The table holds calculated density and volume per atom. It covers 9 crystals of two elements. The calculations used LDA+SOC in the unnamed code. The mass column needs no calculation. The formula fixes it.

```
crystal             density (g/cm³)  mean atomic mass (u)  volume per atom (Å³)
ZnSe (zinc blende)             5.56                    72                  21.6
RbCl (CsCl type)               3.70                    60                  27.1
VPt (P4/mmm)                  15.19                   123                  13.4
InP (zinc blende)              4.91                    73                  24.7
KI (rock salt)                 3.47                    83                  39.8
LaSe (rock salt)               6.78                   109                  26.7
MgTe (wurtzite)                3.89                    76                  32.4
ZnS (wurtzite)                 4.35                    49                  18.6
KIr (CsCl type)                9.16                   116                  21.0
```

In most cases a larger volume per atom goes with a lower density. This is a tendency, not a law. An exception: LaSe has a larger volume per atom than ZnS (26.7 Å³ against 18.6 Å³). Its density is higher all the same (6.78 g/cm³ against 4.35 g/cm³). Why is LaSe denser than ZnS despite its larger volume per atom? The mean atomic mass of LaSe is 109 u. For ZnS it is 49 u. Density equals mean atomic mass divided by volume per atom, and the mass difference outweighs the volume difference.